The table below lists the calculated band gap, ionisation energy and electron affinity of 13 films that contain aluminium. All values were obtained with PBE+D4 in CP2K 2026.2. Before these calculations, the structures were relaxed with a different method, PBE.

```
crystal,crystal structure,film,band gap (eV),ionisation energy (eV),electron affinity (eV)
Al4SbAsP2(010),Cm,6.1 Å,0.2,5.3,5.2
AlGaPN(11-20),R3m,8.7 Å,0.3,4.7,4.4
Al2CS(11-20),R-3m,6.4 Å,0.5,4.7,4.3
AlGa3SbAs3(11-20),P3m1,6.2 Å,0.6,5.0,4.4
AlGa2As3(11-20),P3m1,10.2 Å,0.9,4.9,4.1
Al2InAs2P(100),Imm2,8.2 Å,1.3,5.4,4.1
Al3AsN2(100),–,"10 Å, As at the surface",1.3,5.2,3.9
AlGa4P5(100),Imm2,7.8 Å,1.4,5.6,4.2
AlGaO3(001),C2/m,22.4 Å,1.4,7.2,5.7
AlAs(110),zinc blende,4.1 Å,2.0,5.8,3.8
Al4InAs2P3(010),Cm,4.0 Å,2.1,5.9,3.8
AlN(10-10),wurtzite,10.8 Å,2.7,5.6,2.9
LuAlO3(11-20),R3c,5.2 Å,3.3,6.0,2.6
```

Crystals with a higher ionisation energy tend, on the whole, to have a larger band gap as well. The tendency does not hold everywhere. For AlGaO3(001), the ionisation energy is 7.2 eV, above the 5.6 eV of AlN(10-10), but the band gap of AlGaO3(001), 1.4 eV, is smaller than that of AlN(10-10), 2.7 eV.